The degree of spin polarisation near the Fermi level, Drude plasma energy and product of resistivity and mean free path of crystals of space group Pm-3m

For 11 crystals of space group Pm-3m we tabulate the degree of spin polarisation near the Fermi level, Drude plasma energy and product of resistivity and mean free path. These are computed results, obtained with PBE using VASP.

| crystal | degree of spin polarisation (%) | Drude plasma energy (eV) | resistivity × mean free path (×10⁻¹⁶ Ω m²) |
|---|---|---|---|
| Fe3RhN | 38 | 4.5 | 9.088 |
| Fe3PdN | 69 | 3.8 | 10.806 |
| Fe3NiN | 62 | 3.8 | 10.365 |
| CdCo3N | 54 | 3.5 | 11.357 |
| Mn3GaC | 40 | 3.4 | 11.624 |
| Mn3AlC | 42 | 3.4 | 11.646 |
| V3CdN | 7 | 3.2 | 10.418 |
| LiNi3C | 22 | 3.1 | 11.651 |
| MgCo3C | 57 | 2.7 | 16.324 |
| Mn3InC | 55 | 2.4 | 13.271 |
| AlFe3C | 62 | 2.3 | 15.049 |

The highest degree of spin polarisation near the Fermi level in the table belongs to Fe3PdN, at 69 %, and the lowest to V3CdN, at 7 %. We find no clear pattern linking the product of resistivity and mean free path to the degree of spin polarisation near the Fermi level in this set. The series Mn3AlC 42 %, Mn3GaC 40 %, Mn3InC 55 % replaces one element by the next one down its group, and the degree of spin polarisation near the Fermi level goes up at some steps and down at others. Averaged over the 4 crystals that contain iron, the degree of spin polarisation near the Fermi level is 58 %. For the remaining crystals it is 40 %.